Computed maximum atomic spin moment and substitution energy of ruthenium-doped crystals

This memo covers 14 ruthenium-doped crystals. For each, maximum atomic spin moment and substitution energy were calculated with PBE, using VASP.

| crystal | crystal structure | defect | max. spin moment of an atom (μB) | substitution energy (eV) |
|---|---|---|---|---|
| TiIrO4 | Cmmm | Ru-doped, cell of 24 atoms | 0.862 | -0.62 |
| LuFe2 | cubic Laves | Ru-doped, cell of 24 atoms | 1.908 | -0.53 |
| CoSi | CsCl type | Ru-doped, cell of 32 atoms | 0.731 | -0.04 |
| Co3Mo | P6_3/mmc | Ru-doped, cell of 24 atoms | 0.533 | 0.17 |
| TiNbCo4 | F-43m | Ru-doped, cell of 24 atoms | 0.471 | 0.18 |
| Fe | I4/mmm | Ru-doped, cell of 32 atoms | 1.816 | 0.26 |
| FeNi | Cmmm | Ru-doped, cell of 36 atoms | 2.696 | 0.47 |
| FeCo3B2 | Fmm2 | Ru-doped, cell of 36 atoms | 2.175 | 0.61 |
| FePd | R-3m | Ru-doped, cell of 32 atoms | 2.967 | 0.64 |
| FeNi2 | I4/mmm | Ru-doped, cell of 27 atoms | 2.708 | 0.66 |
| GaCo | CsCl type | Ru-doped, cell of 32 atoms | 1.546 | 1.41 |
| K2BiSbO6 | R3 | Ru-doped, cell of 40 atoms | 0.633 | 1.94 |
| Ti2Br3Cl3 | – | Ru-doped, sheet, cell of 32 atoms | 0.853 | 3.53 |
| KNbO3 | R3m | Ru-doped, cell of 35 atoms | 1.745 | 7.00 |

The substitution energy does not follow the maximum atomic spin moment in any clear way in this set.

The defects are neutral. Their energies are for atoms exchanged with the pure elements.